We calculated the basal-plane product of resistivity and mean free path, c-axis Drude plasma energy and linear thermal expansion coefficient at 300 K of 13 crystals of space group P4/mmm with PBEsol in VASP. The table gives the values.

| crystal | basal-plane product of resistivity and mean free path (×10⁻¹⁶ Ω m²) | c-axis Drude plasma energy (eV) | linear thermal expansion at 300 K (×10⁻⁶/K) |
|---|---|---|---|
| NbWSi4 | 16.9 | 2.3 | 6.8 |
| CdPt | 12.0 | 8.1 | 12.3 |
| Al2Ir | 10.3 | 5.4 | 6.2 |
| ZrTaC2 | 10.2 | 6.6 | 5.6 |
| CoRuSi2 | 9.9 | 3.5 | 10.5 |
| ZnNiCu2 | 9.5 | 4.4 | 13.5 |
| Ti2CuRu | 9.3 | 4.5 | 9.8 |
| AuPd | 8.2 | 6.1 | 11.3 |
| HfTaCN | 7.5 | 8.1 | 5.8 |
| WMo3 | 6.6 | 7.8 | 4.9 |
| NiRu | 4.3 | 7.1 | 8.6 |
| PdRh | 4.2 | 7.8 | 9.1 |
| PtRu | 4.0 | 9.3 | 7.7 |

The values did not reveal any clear link between the linear thermal expansion coefficient at 300 K and the c-axis Drude plasma energy. The largest linear thermal expansion coefficient at 300 K in the table was found for ZnNiCu2 (13.5 ×10⁻⁶/K), the smallest linear thermal expansion coefficient at 300 K for WMo3 (4.9 ×10⁻⁶/K).